Change in volume per atom and distance to the site's neighbours of point defects in crystals that contain oxygen

For 21 point defects in crystals that contain oxygen, I computed the change in volume per atom and distance to the site's neighbours with MACE at the MACE-MPA-0+D3(BJ) level, and the results are collected in the following table.

| crystal | crystal structure | defect | change in volume (%) | mean distance to neighbours (Å) |
|---|---|---|---|---|
| KAlSiO4 | P6_3 | 4.17% N | 0.03 | 1.705 |
| Al3NO3 | R-3m | C-doped, cell of 28 atoms | 1.00 | 1.890 |
| YVO4 | I4_1/amd | Hf-doped, cell of 36 atoms | 2.17 | 1.937 |
| TiO2 | Imma | 12.5% N, +3% biaxial strain in the (100) plane | 1.01 | 1.945 |
| HfGeO4 | Pmn2_1 | V-doped, cell of 24 atoms | -2.50 | 1.963 |
| Mg2GeO4 | spinel | Sn-doped, cell of 56 atoms | 1.41 | 1.975 |
| BaSnO3 | cubic perovskite | Sb-doped, cell of 40 atoms | -0.08 | 2.021 |
| AlGaO3 | R32 | Zn-doped, cell of 40 atoms | 0.70 | 2.082 |
| LiTaO3 | R3c | 8.33% N | 0.59 | 2.086 |
| Ga2InCuO4 | P-6m2 | F-doped, cell of 32 atoms | 2.18 | 2.130 |
| GeSnO4 | Cmmm | F-doped, cell of 24 atoms | 2.56 | 2.150 |
| ZrHfO4 | Pmmn | Y-doped, cell of 48 atoms | 0.98 | 2.220 |
| MgWO4 | P2/c | S-doped, cell of 24 atoms | 6.07 | 2.230 |
| Zr3HfO8 | P-42m | 8.33% Y | 1.21 | 2.257 |
| LiO | P6_3/mmc | K-doped, cell of 32 atoms | 8.82 | 2.294 |
| CaGe2O5 | P-1 | 3.33% Se | 2.95 | 2.368 |
| ScGaO3 | Cm | Hg-doped, cell of 30 atoms | 3.04 | 2.373 |
| CaMg4O5 | R-3m | 6.67% P | 5.84 | 2.386 |
| ThSiO4 | I4_1/amd | La-doped, cell of 48 atoms | 0.64 | 2.481 |
| Bi2S2O | P4/nmm | 5% P | -0.06 | 2.501 |
| Ba4Zr3O10 | I4/mmm | Na-doped, cell of 34 atoms | -0.75 | 2.872 |

Sorting the crystals by change in volume per atom does not bring their distances to the site's neighbours into any recognizable pattern. Averaged over the 3 crystals that contain magnesium, the change in volume per atom is 4.44 %. For the rest of the table, the mean is 1.36 %. The change in volume per atom is largest for K-doped LiO and smallest for V-doped HfGeO4, with values of 8.82 % and -2.50 %.